### Crystals that contain boron: band gaps

This table brings together 7 crystals that contain boron and reports their band gaps, which we compute with G0W0@HSE06 in VASP. A prior relaxation with PBEsol supplies the crystal structures for these calculations. The formula alone determines the mean atomic mass, so this column is not a calculated result.

| crystal | structure | mean atomic mass (u) | band gap (eV) |
|---|---|---|---|
| InBN2 | P3m1 | 38 | 2.111 |
| Al2InBN4 | P3m1 | 29 | 2.643 |
| GaBN2 | P3m1 | 27 | 5.337 |
| B4AsP3 | I-42m | 26 | 2.136 |
| ScBN2 | P3m1 | 21 | 3.345 |
| AlBN2 | P3m1 | 16 | 6.148 |
| B3PN2 | Imm2 | 15 | 1.950 |

In this set, the mean atomic mass does not follow the band gap in any recognizable way. Of all entries, AlBN2 shows the largest band gap (6.148 eV), while B3PN2 shows the smallest (1.950 eV).